Results for crystals that contain oxygen: band gaps

The following 9 crystals that contain oxygen were calculated with PW91. The program was SIESTA. The table shows their band gaps. The crystal structures had been relaxed beforehand with PBEsol. Unlike the other columns, the mean atomic mass requires no calculation. The formula determines it.

| crystal | mean atomic mass (u) | band gap (eV) |
|---|---|---|
| WO2 (P4_2/mnm) | 72 | 0.0 |
| Hf2WSiO8 (Pm) | 58 | 0.0 |
| Sr2ZrHfO6 (Amm2) | 54 | 3.6 |
| LaFeO3 (cubic perovskite) | 49 | 0.0 |
| SrZrO3 (Pnma) | 45 | 3.7 |
| TaAlO4 (Cmc2_1) | 45 | 3.2 |
| TiNbO4 (P-42_1m) | 34 | 0.0 |
| Sc2O3 (R-3c) | 28 | 4.2 |
| Si2N2O (Cmc2_1) | 20 | 5.2 |

An inverse trend is visible. Crystals with a larger band gap mostly show a lower mean atomic mass. Sr2ZrHfO6 is an exception. Its band gap is larger than that of TiNbO4 (3.6 eV against 0.0 eV). Yet its mean atomic mass, 54 u, is higher than that of TiNbO4, 34 u. Calculated with PW91, band gaps are usually too small relative to measurement.